Using the unnamed code with r2SCAN, we computed the defect formation energy, outward shift of the neighbours and maximum shift of a host atom for a set of 19 point defects in crystals that contain germanium, listed in the table that follows.

```
crystal      crystal structure                                                                      defect  defect formation energy (eV)  mean outward shift of neighbours (Å)  max. shift of a host atom (Å)
Si4GeC3                   Amm2                                  Si vacancy (next to 4 C), cell of 47 atoms                          3.23                                  0.38                          0.413
Zn4SiGeO8                  I-4                                  O vacancy (next to 1 Si), cell of 41 atoms                          5.38                                 -0.11                          0.342
W2MoSi5Ge                   Cm                   Si vacancy (next to 1 Mo, 5 Si and 4 W), cell of 26 atoms                          2.87                                  0.00                          0.125
CdGeAs2                  I-42d                                         Ge-on-As antisite, cell of 32 atoms                          1.18                                 -0.01                          0.056
Si3Ge4Sn                 P-43m                                                Sn vacancy, cell of 31 atoms                          2.92                                 -0.26                          0.259
Ir4SiGe3                    R3                                         Ir-on-Ge antisite, cell of 32 atoms                          1.24                                 -0.03                          0.600
Si2GeSnO8                   P1                                   O vacancy (site 6 of 8), cell of 23 atoms                          4.19                                 -0.30                          0.554
Ge2SiN4                     Pm                                   N vacancy (site 8 of 8), cell of 41 atoms                          4.86                                 -0.06                          0.314
ZnGeO3                     R-3                                                Zn vacancy, cell of 39 atoms                          6.71                                  0.06                          0.185
Si3GeO8                   Immm                                  Si vacancy (site 1 of 2), cell of 47 atoms                         15.42                                  0.12                          0.214
Y2Al4FeGe2              I4/mmm                                                 Y vacancy, cell of 35 atoms                          3.71                                 -0.05                          0.112
Si9GeC2                     Cm                                   C vacancy (site 1 of 2), cell of 23 atoms                          0.72                                 -0.26                          1.814
Si2GeSn                   P3m1                                         Si-on-Ge antisite, cell of 36 atoms                          0.05                                 -0.04                          0.042
Si4Ge3Sn4C5                 Pm                                  Si vacancy (site 2 of 4), cell of 31 atoms                          1.01                                  0.08                          2.130
Si3GeSn2C4                 R3m                            Ge-on-C antisite (site 3 of 4), cell of 30 atoms                          0.07                                  0.27                          0.294
Ta4GeC3                  P-43m                                                 C vacancy, cell of 63 atoms                          2.24                                 -0.09                          0.102
IrGeP                   Pmn2_1                                         Ge-on-Ir antisite, cell of 24 atoms                          3.92                                  0.08                          0.187
Si4Ge3C                  P-42m  Ge-on-Si antisite, −3% biaxial strain in the (001) plane, cell of 32 atoms                          0.29                                  0.06                          0.061
Si2GeSnC2                 P3m1                                 Si vacancy (next to 4 Ge), cell of 35 atoms                         -0.62                                 -0.37                          0.394
```

Sorting by outward shift of the neighbours leaves the defect formation energy without a clear pattern. For the 4 entries that contain oxygen, the mean defect formation energy comes to 7.92 eV, while the remaining crystals average 1.85 eV. Among these crystals, the Si vacancy in Si3GeO8 has the highest defect formation energy, at 15.42 eV, while the Si vacancy in Si2GeSnC2 has the lowest defect formation energy, at -0.62 eV. Defect energies are for neutral defects, with atoms exchanged with the pure elements.